**Density of states near the Fermi level, work function and net spin moment per atom of films that contain iron**

The table lists the density of states near the Fermi level, work function and net spin moment per atom of 9 films that contain iron, calculated with LDA in VASP. The crystal structures were relaxed beforehand with PBEsol.

| crystal | crystal structure | film | DOS within 0.2 eV of the Fermi level (states/eV per atom) | work function (eV) | net moment per atom (μB) |
|---|---|---|---|---|---|
| FeB(001) | Pnma | 4.0 Å | 0.58 | 5.13 | 0.9 |
| MnFeTe2(10-10) | P-3m1 | 7.0 Å | 0.85 | 4.76 | 1.1 |
| Al3Fe2(001) | I4/mmm | 21.4 Å | 0.86 | 3.39 | 0.0 |
| RbFeS2(001) | C2/c | 4.8 Å | 0.89 | 4.69 | 0.7 |
| AlIn2Fe4(001) | – | 10 Å, In at the surface | 0.95 | 4.29 | 1.1 |
| Fe3Ge(0001) | P6_3/mmc | 6.2 Å | 1.06 | 5.04 | 1.5 |
| Fe2NiPt(110) | Pmmm | 4.2 Å | 1.27 | 5.26 | 1.7 |
| MnFeNi2(100) | I-4m2 | 3.5 Å | 1.38 | 4.56 | 2.0 |
| Mn2FeSn(100) | Ama2 | 6.3 Å | 1.49 | 4.77 | 1.7 |

Of these crystals, MnFeNi2(100) has the largest net spin moment per atom, at 2.0 μB, and Al3Fe2(001) the smallest net spin moment per atom, at 0.0 μB. A higher density of states near the Fermi level tends to go with a larger net spin moment per atom. The tendency fails for Al3Fe2(001) compared with FeB(001): density of states near the Fermi level 0.86 states/eV per atom against 0.58 states/eV per atom, yet net spin moment per atom 0.0 μB against 0.9 μB, so its net spin moment per atom is smaller despite its higher density of states near the Fermi level. MnFeTe2(10-10) and Al3Fe2(001) are close in density of states near the Fermi level, at 0.85 states/eV per atom and 0.86 states/eV per atom, yet far apart in net spin moment per atom, at 1.1 μB and 0.0 μB. The net spin moment per atom averages 1.6 μB among the 3 crystals that contain manganese and 1.0 μB among the others.